This table holds calculated maximum atomic spin moment and minimum direct gap for 6 crystals that contain oxygen. The method was PBEsol+U, and the program was VASP. The crystal structures were relaxed beforehand with PBEsol. The mean atomic mass is not a calculated result. It follows from the formula.

\begin{tabular}{lrrr}
\hline
crystal & max. spin moment of an atom (μB) & mean atomic mass (u) & minimum direct gap (eV) \\
\hline
InFeO3 (R32) & 4.237 & 43.73 & 2.3 \\
GaFeO3 (R32) & 4.232 & 34.71 & 2.6 \\
ScFeO3 (R32) & 4.218 & 29.76 & 2.7 \\
Cu2Ag2TeO6 (C2/m) & 0.719 & 51.49 & 1.0 \\
Na2Cu2TeO6 (C2/m) & 0.706 & 36.06 & 2.5 \\
Li2Cu2TeO6 (C2/m) & 0.702 & 33.14 & 2.6 \\
\hline
\end{tabular}

- Sorting by maximum atomic spin moment does not sort the mean atomic mass in any clear way.
- The maximum atomic spin moment spans from 0.702 μB for Li2Cu2TeO6 to 4.237 μB for InFeO3.
- Among the 3 crystals that contain copper, the mean maximum atomic spin moment is 0.709 μB. Among the others it is 4.229 μB.